How crystals of space group Pmm2 compare in minimum optical phonon frequency, formation energy and lattice parameter a

The table below lists the minimum optical phonon frequency, formation energy and lattice parameter a of 7 crystals of space group Pmm2, all calculated with r2SCAN in GPAW 26.7.0.

| crystal | min. optical phonon at Γ (cm⁻¹) | formation energy (eV/atom) | a (Å) |
|---|---|---|---|
| MgMnTeSe | 63.62 | -0.996 | 4.36 |
| TaCd2SbAs4 | 30.41 | -0.029 | 4.22 |
| SrPbPBr | -30.76 | -0.972 | 4.19 |
| ScCuTeS | 81.47 | -1.116 | 4.04 |
| SiGe7 | 80.32 | 0.006 | 4.00 |
| SiGe | 77.40 | 0.014 | 3.94 |
| Si11Ge | 98.13 | 0.007 | 3.87 |

Sorting the table by lattice parameter a reveals a broad trend: crystals with a larger lattice parameter a mostly have a lower minimum optical phonon frequency. One pair that goes against it is MgMnTeSe and SrPbPBr. Although MgMnTeSe has the larger lattice parameter a, 4.36 Å compared with 4.19 Å, its minimum optical phonon frequency of 63.62 cm⁻¹ is higher than the -30.76 cm⁻¹ of SrPbPBr. Splitting the table helps: the 3 entries that contain germanium average 85.28 cm⁻¹ in minimum optical phonon frequency, the remaining ones 36.19 cm⁻¹. In the table, negative phonon frequencies stand for imaginary ones. An imaginary frequency means the structure is not stable in this form.